The table below covers 6 point defects in crystals that contain oxygen. The maximum atomic spin moment and maximum gap near the Fermi level in it were calculated with r2SCAN+D3(BJ), using VASP. One thing to keep in mind: the structures were relaxed beforehand with a different method, r2SCAN.

| crystal | crystal structure | defect | max. spin moment of an atom (μB) | max. gap near the Fermi level (eV) |
|---|---|---|---|---|
| Mg4SiGeO8 | P3m1 | Mg vacancy (site 2 of 2), cell of 27 atoms | 0.326 | 4.21 |
| SiO2 | Fddd | Si vacancy, cell of 35 atoms | 0.863 | 3.98 |
| Mg3ZnO4 | Cmmm | Mg vacancy (site 1 of 2), cell of 31 atoms | 0.230 | 3.82 |
| Al4GeO8 | C2/m | Al vacancy (4-fold site), cell of 25 atoms | 0.680 | 3.47 |
| Rb2Al2As2O7 | Imm2 | 14.3% N | 0.566 | 2.17 |
| MgZn2O3 | R3 | Mg vacancy (site 1 of 2), cell of 23 atoms | 0.333 | 1.98 |

For maximum atomic spin moment, the two ends are the Si vacancy in SiO2 at 0.863 μB and the Mg vacancy in Mg3ZnO4 at 0.230 μB. For maximum atomic spin moment and maximum gap near the Fermi level, there's no clear pattern across the table. The 3 crystals that contain magnesium have a mean maximum atomic spin moment of 0.296 μB, and the rest have one of 0.703 μB.